The elastic constant C13 and Debye temperature of crystals of space group P-62m

Below, 13 crystals of space group P-62m are compared by their elastic constant C13 and Debye temperature, each calculated with PET-OMat-S as implemented in UPET.

| crystal | C13 (GPa) | elastic Debye temperature (K) |
|---|---|---|
| TiCrB | 134.86 | 691 |
| Ta5NbN6 | 173.31 | 538 |
| Ti3Co3SiGe2 | 129.10 | 490 |
| GaNi6Si2 | 146.91 | 460 |
| Ti3Pt3Si2Ge | 140.62 | 333 |
| Ta6Si2Ge | 158.70 | 327 |
| ZrHfAl2Pd2 | 118.30 | 305 |
| Zr6GeBi2 | 74.30 | 273 |
| Pd3Pt3Si2Ge | 141.61 | 264 |
| Lu3Sc5S | 35.06 | 251 |
| ThIrPb | 92.88 | 214 |
| ThNiPb | 74.53 | 187 |
| ThPtPb | 84.14 | 183 |

Among these crystals, Ta5NbN6 has the highest elastic constant C13 at 173.31 GPa, while Lu3Sc5S has the lowest at 35.06 GPa. Broadly, crystals with a higher Debye temperature also tend to have a higher elastic constant C13. Still, there are departures from the trend, such as TiCrB and Ta6Si2Ge. Here TiCrB has the higher Debye temperature, at 691 K against 327 K, while its elastic constant C13 is lower, at 134.86 GPa against 158.70 GPa. The mean elastic constant C13 is 143.39 GPa among the 5 crystals that contain silicon and 98.42 GPa among the rest.